Calculated defect formation energy and gap between filled and empty levels for point defects in crystals that contain antimony

Below are 9 point defects in crystals that contain antimony with their defect formation energy and gap between filled and empty levels. All values were calculated in GPAW 26.7.0 at the PBE+D3(BJ) level.

| crystal | crystal structure | defect | defect formation energy (eV) | gap between filled and empty levels (eV) |
|---|---|---|---|---|
| Bi2Sb2Te3Se3 | R3m | H interstitial, cell of 31 atoms | 1.18 | 0.000 |
| BiSbTe3 | R-3m | Te-on-Sb antisite, cell of 30 atoms | 0.81 | 0.000 |
| BiSb3Te6 | R3m | Te-on-Sb antisite (site 2 of 3), cell of 30 atoms | 0.75 | 0.000 |
| Sb2Te3 | R-3m | Cu interstitial, cell of 36 atoms | 1.01 | 0.000 |
| Sb2Te2Se | P1 | Se-on-Sb antisite (site 1 of 4), cell of 30 atoms | 1.14 | 0.000 |
| BiSb3Te3S3 | Cm | Bi-on-Te antisite (5-fold site), cell of 30 atoms | 0.65 | 0.000 |
| Sb2Se3 | R-3m | H interstitial, cell of 36 atoms | 1.10 | 0.000 |
| Sb2As2Te3Se3 | Cm | Te vacancy (site 2 of 3), cell of 29 atoms | 1.38 | 0.275 |
| Bi2Sb4Te7Se2 | Cm | Te vacancy (site 2 of 7), cell of 29 atoms | 1.63 | 0.307 |

The highest defect formation energy in the table is that of the Te vacancy in Bi2Sb4Te7Se2 (1.63 eV), the lowest that of the Bi-on-Te antisite in BiSb3Te3S3 (0.65 eV). In crystals whose defect formation energy is higher, the gap between filled and empty levels is mostly larger. The 5 crystals that contain selenium have a mean defect formation energy of 1.29 eV, the others one of 0.81 eV. Note on defects: neutral, and energies for atoms swapped with the pure elements.